## Surface energy, work function and density of states near the Fermi level calculated for films that contain barium

The 13 films that contain barium in the table below were treated with PBEsol in GPAW, and their calculated surface energy, work function and density of states near the Fermi level are listed.

```
crystal,crystal structure,film,surface energy (J/m²),work function (eV),DOS within 0.2 eV of the Fermi level (states/eV per atom)
Ba2P(10-11),R-3m,15.6 Å,0.39,2.007,0.6
Ba2IrO4(001),I4/mmm,13.2 Å,0.45,2.007,0.5
Ba2Bi(100),I4/mmm,10.4 Å,0.39,2.163,0.7
Ba3Al2Si2(100),Immm,4.3 Å,0.74,2.497,1.1
BaCa(110),CsCl type,9.8 Å,0.42,2.551,1.7
BaLu2Zr(11-20),P-6m2,6.9 Å,0.75,2.647,1.4
Ba2Ca5(100),C2/m,6.6 Å,0.49,2.730,1.7
BaPb(001),Cmcm,9.6 Å,0.56,2.991,0.9
BaSi2(11-20),P6/mmm,6.1 Å,0.61,3.247,0.5
BaPtAs(001),P2_13,10.1 Å,0.79,3.276,0.4
BaNi2As2(100),I4/mmm,6.1 Å,0.92,3.408,0.7
BaAl4(100),I4/mmm,13.6 Å,0.88,3.498,0.4
BaTl2(10-10),P6_3/mmc,13.6 Å,0.84,3.968,0.9
```

Broadly speaking, the work function follows the surface energy: where one is higher, the other is usually larger. This tendency is not without exceptions. Ba3Al2Si2(100) has a higher surface energy than Ba2Ca5(100) (0.74 J/m² against 0.49 J/m²), yet its work function is smaller (2.497 eV against 2.730 eV). A further exception is BaLu2Zr(11-20): its surface energy of 0.75 J/m² is higher than that of BaPb(001) (0.56 J/m²), yet its work function, 2.647 eV, is smaller than the 2.991 eV found for BaPb(001).